**Calculated values of maximum gap near the Fermi level and change in volume per atom across point defects in crystals that contain tellurium**

The data set covers 15 point defects in crystals that contain tellurium. For each of them the maximum gap near the Fermi level and change in volume per atom were calculated in VASP with PBE+D3(BJ), and the results are listed in the table.

| crystal | crystal structure | defect | max. gap near the Fermi level (eV) | change in volume (%) |
|---|---|---|---|---|
| MoTeS | Cm | Sc-doped, cell of 27 atoms | 0.570 | 1.206 |
| W3MoTe4Se4 | Pmm2 | 12.5% Bi | 0.563 | 0.282 |
| W4TeSe7 | P3m1 | Sb-doped, cell of 36 atoms | 0.520 | 0.449 |
| WTeS | P-6m2 | I-doped, cell of 24 atoms | 0.457 | -0.169 |
| Bi2TeSe2 | R-3m | 25% As | 0.422 | -2.393 |
| Ga4TeSe3 | P3m1 | Br-doped, cell of 32 atoms | 0.385 | -0.750 |
| Sb2Te3 | R-3m | 12.5% Mg | 0.311 | -2.330 |
| Bi4Te3S3 | R3m | Se-doped, cell of 30 atoms | 0.310 | 0.620 |
| La4Te3S3 | R3m | Sb-doped, cell of 30 atoms | 0.288 | -0.920 |
| BiSb3Te5S | R3m | As-doped, cell of 40 atoms | 0.284 | -1.459 |
| Sb2TeSe2 | R3m | Cl-doped, +3% biaxial strain in the (0001) plane, cell of 35 atoms | 0.269 | -0.101 |
| BiSbTe2Se | Pm | 25% I | 0.251 | 3.684 |
| BiSbTeSe2 | P2/m | 12.5% P | 0.231 | -2.805 |
| YBiTe3 | R3m | 16.7% I, +0.8% biaxial strain in the (0001) plane | 0.218 | 4.772 |
| Mo2TeSe2S | P3m1 | Sb-doped, +1.5% biaxial strain in the (0001) plane, cell of 24 atoms | 0.209 | -0.745 |

Of all entries, Sc-doped MoTeS has the largest maximum gap near the Fermi level, at 0.570 eV, while Sb-doped Mo2TeSe2S has the smallest maximum gap near the Fermi level, at 0.209 eV. In this table, the maximum gap near the Fermi level and the change in volume per atom show no clear relation to each other. The 3 crystals that contain tungsten have a mean maximum gap near the Fermi level of 0.513 eV, compared with 0.312 eV for the rest.